## Screening results: densities for crystals of two elements

This table brings together the densities of 10 crystals of two elements. The numbers come from calculations with LDA in SIESTA 5.4.2. Unlike the other columns, the mean atomic mass is taken straight from the formula.

```json
[
  {"crystal": "Si9Sn (I-4m2)", "mean atomic mass (u)": 37, "density (g/cm³)": 2.9},
  {"crystal": "In2S3 (P-3m1)", "mean atomic mass (u)": 65, "density (g/cm³)": 5.0},
  {"crystal": "SrSe2 (I4/mmm)", "mean atomic mass (u)": 82, "density (g/cm³)": 5.0},
  {"crystal": "Li5In4 (P-3m1)", "mean atomic mass (u)": 55, "density (g/cm³)": 5.1},
  {"crystal": "SiPb3 (P-4m2)", "mean atomic mass (u)": 162, "density (g/cm³)": 7.8},
  {"crystal": "Mn3Ge (Cu3Au type)", "mean atomic mass (u)": 59, "density (g/cm³)": 8.7},
  {"crystal": "Nb3W5 (Im-3m)", "mean atomic mass (u)": 150, "density (g/cm³)": 15.5},
  {"crystal": "WC (WC type)", "mean atomic mass (u)": 98, "density (g/cm³)": 16.0},
  {"crystal": "AlW3 (Pm-3n)", "mean atomic mass (u)": 145, "density (g/cm³)": 16.1},
  {"crystal": "FePt3 (Cu3Au type)", "mean atomic mass (u)": 160, "density (g/cm³)": 19.0}
]
```

The highest density belongs to FePt3 and the lowest density to Si9Sn, with 19.0 g/cm³ and 2.9 g/cm³ respectively. Sorting the table by mean atomic mass shows that the density mostly increases along with it, in the sense that a higher mean atomic mass tends to go with a higher density. Compare SiPb3 with WC: the mean atomic mass is higher for SiPb3 (162 u against 98 u), while the density is lower (7.8 g/cm³ against 16.0 g/cm³). SiPb3 falls behind WC in density because its atoms take up more space, 34.7 Å³ per atom compared with 10.2 Å³. That more than makes up for their greater mass. The 3 crystals that contain tungsten have a mean density of 15.9 g/cm³, compared with 7.6 g/cm³ for the rest.